Values of density and mean nearest-neighbour distance in a set of crystals of three elements

All entries in the table come from PET-MAD-S 1.6+D3(BJ) calculations in UPET and give the density and mean nearest-neighbour distance of 8 crystals of three elements.

\begin{tabular}{lrrr}
\hline
crystal & structure & density (g/cm³) & mean nearest-neighbour distance (Å) \\
\hline
GaInSb2 & Cc & 5.661 & 2.69 \\
Al3InP4 & R3m & 3.091 & 2.38 \\
Ge2SiN4 & Cc & 5.157 & 1.77 \\
ZnCd5S6 & R3 & 4.748 & 2.44 \\
MoTeSe & P-3m1 & 7.265 & 2.60 \\
HfSiC2 & R3m & 7.379 & 1.95 \\
Bi4Te3S3 & R3m & 7.265 & 2.95 \\
GaAsS4 & I-4 & 3.227 & 2.20 \\
\hline
\end{tabular}

Within these crystals, the density gives little guide to the mean nearest-neighbour distance. HfSiC2 has the highest density (7.379 g/cm³) and Al3InP4 the lowest density (3.091 g/cm³). HfSiC2 and Bi4Te3S3 have nearly the same density, 7.379 g/cm³ and 7.265 g/cm³, but their mean nearest-neighbour distance differs clearly, 1.95 Å against 2.95 Å.